**Mean nearest-neighbour distance, formation energy and density of crystals of space group R3**

Listed here are the mean nearest-neighbour distance, formation energy and density of 10 crystals of space group R3. All values were obtained from LDA calculations run in GPAW.

```
crystal,mean nearest-neighbour distance (Å),formation energy (eV/atom),density (g/cm³)
MgSi2GeO6,1.802,-2.62,3.7
MgZnGe2O6,1.890,-2.21,5.7
MgZn4CdO6,1.953,-1.81,5.8
Cd2GeSnO6,1.977,-1.75,7.3
Y2GaInO6,2.063,-2.91,6.2
Fe4Si3Ge,2.267,-0.57,7.3
Co4Si3Ge,2.298,-0.63,7.6
Ni4Si3Ge,2.343,-0.41,7.2
LuAlGa2S6,2.395,-1.13,4.8
Cd6TeSe5,2.610,-0.50,5.9
```

Formation energy and mean nearest-neighbour distance follow each other loosely: the crystals with a higher formation energy are mostly those with a larger mean nearest-neighbour distance. A counterexample is given by MgZnGe2O6 and Y2GaInO6. Although MgZnGe2O6 has the higher formation energy (-2.21 eV/atom against -2.91 eV/atom), a smaller mean nearest-neighbour distance is obtained for it (1.890 Å against 2.063 Å). Of all entries, Cd6TeSe5 has the largest mean nearest-neighbour distance, at 2.610 Å, while MgSi2GeO6 has the smallest mean nearest-neighbour distance, at 1.802 Å.